Data set on crystals that contain phosphorus, with minimum optical phonon frequency, density and maximum zone-centre phonon frequency without LO shift

For 15 crystals that contain phosphorus, minimum optical phonon frequency, density and maximum zone-centre phonon frequency without LO shift were calculated with PET-OMAD-S in UPET and are given in the table. The mean atomic mass was derived from the formula alone.

```
crystal,structure,min. optical phonon at Γ (cm⁻¹),density (g/cm³),"max. phonon at Γ, no LO shift (cm⁻¹)",mean atomic mass (u)
K2Be2AsP,P-6m2,75,2.6,577.92,33.7
BP,wurtzite,190,3.0,788.42,20.9
Al2B2PN3,Amm2,56,3.1,935.10,18.6
Al4SbAsP2,Pmm2,70,3.3,398.20,45.8
Al6Sb2P3N,P3m1,29,3.4,693.05,42.7
PdB3P3,Amm2,-39,3.5,1077.49,33.1
BeSnP2,I-42d,96,4.0,591.78,47.4
GaInAsP3,P3m1,58,4.3,349.45,58.7
Ga3AsP2,Imm2,80,4.6,363.22,57.7
P2Se,I4_1/amd,-40,4.6,369.67,47.0
Ga2In2SbP3,Cmm2,52,4.9,317.18,73.0
Ga3AsPN,P3m1,55,5.1,550.57,54.8
In4Sb2AsP,R3m,28,5.5,295.77,101.1
WBiP,Pmn2_1,47,11.5,411.18,141.3
In2Pt8P,P4/mmm,44,17.6,332.05,165.6
```

At the top of the range in maximum zone-centre phonon frequency without LO shift stood PdB3P3 with 1077.49 cm⁻¹, and at the bottom In4Sb2AsP with 295.77 cm⁻¹. On the whole, a higher maximum zone-centre phonon frequency without LO shift went with a lower mean atomic mass in this table. Against this tendency, WBiP had a higher maximum zone-centre phonon frequency without LO shift than GaInAsP3 (411.18 cm⁻¹ and 349.45 cm⁻¹) but a higher mean atomic mass (141.3 u and 58.7 u). BeSnP2 and Al4SbAsP2 were a further exception: BeSnP2 had the higher maximum zone-centre phonon frequency without LO shift (591.78 cm⁻¹ against 398.20 cm⁻¹), yet its mean atomic mass was higher than that of Al4SbAsP2 (47.4 u against 45.8 u). The 3 crystals that contain boron had a mean maximum zone-centre phonon frequency without LO shift of 933.67 cm⁻¹, the others one of 437.50 cm⁻¹.

Imaginary phonon frequencies were listed in the table as negative numbers. Any such entry meant that the structure was not stable as it stood.